# Computed work function and density of states near the Fermi level for a set of films with (010) faces

For 9 films with (010) faces, the work function and density of states near the Fermi level were calculated with PBE, using VASP 6.6.1. The table collects the results. The crystal structures had been relaxed with PBEsol before these calculations.

| crystal | crystal structure | film | work function (eV) | DOS within 0.2 eV of the Fermi level (states/eV per atom) |
|---|---|---|---|---|
| NaMnH4(010) | Cmmm | 6.8 Å | 4.55 | 0.20 |
| TiTaNbC3(010) | Imm2 | 8.8 Å | 3.64 | 0.25 |
| In2AuSb3(010) | Imm2 | 14.0 Å | 4.61 | 0.40 |
| NiPdSiGe(010) | P2_1/m | 6.9 Å | 4.58 | 0.48 |
| TiSi2(010) | Fddd | 8.2 Å | 4.51 | 0.53 |
| ZrSi(010) | Cmcm | 19.8 Å | 3.16 | 0.60 |
| ZrTiSi2(010) | Pmc2_1 | 10.3 Å | 3.74 | 0.72 |
| ScCu(010) | Cmcm | 19.8 Å | 3.46 | 0.90 |
| BaSr2Ca(010) | – | 13 Å, Ca at the surface | 2.51 | 1.22 |

In2AuSb3(010) has the largest work function in the table, 4.61 eV, and BaSr2Ca(010) has the smallest, at 2.51 eV. In general, the work function is smaller where the density of states near the Fermi level is higher, though not in every case. The tendency does not hold for In2AuSb3(010) and NaMnH4(010). The density of states near the Fermi level of In2AuSb3(010) is higher (0.40 states/eV per atom against 0.20 states/eV per atom), but its work function is larger (4.61 eV against 4.55 eV). The trend also fails for NiPdSiGe(010) relative to TiTaNbC3(010). Although its density of states near the Fermi level is higher (0.48 states/eV per atom versus 0.25 states/eV per atom), NiPdSiGe(010) has a work function of 4.58 eV, which is larger than the 3.64 eV of TiTaNbC3(010).